## Table of electron affinity, band gap and ionisation energy for films that contain cadmium

This table gives 7 films that contain cadmium with their electron affinity, band gap and ionisation energy, calculated in CP2K 2026.2 with PBE+D4. Before these runs, each structure was relaxed with PBE.

```
crystal          crystal structure   film  electron affinity (eV)  band gap (eV)  ionisation energy (eV)
CdAs(001)                     Pbca  4.1 Å                   3.391          1.115                     4.5
BaCd2Sb2(11-20)              P-3m1  4.9 Å                   3.003          1.133                     4.1
Cd5Te2S3(100)                I-4m2  8.8 Å                   4.127          1.149                     5.3
ZnCdHg2S4(010)                  Cm  8.2 Å                   4.618          1.248                     5.9
ZnCdO2(11-20)                 P3m1  3.4 Å                   4.379          1.524                     5.9
Cd3Br4F2(100)               I4/mmm  4.1 Å                   4.926          1.645                     6.6
HgCdSe2(11-20)                P3m1  4.4 Å                   3.776          1.901                     5.7
```

A larger band gap generally goes with a higher ionisation energy here, though not in every case. Compare HgCdSe2(11-20) and ZnCdHg2S4(010). HgCdSe2(11-20) has a larger band gap (1.901 eV vs 1.248 eV), but its ionisation energy is lower: 5.7 eV vs 5.9 eV. Of all entries, HgCdSe2(11-20) has the largest band gap, 1.901 eV, and CdAs(001) the smallest band gap, 1.115 eV. Similar band gap, different ionisation energy: BaCd2Sb2(11-20) at 1.133 eV and 4.1 eV, Cd5Te2S3(100) at 1.149 eV and 5.3 eV.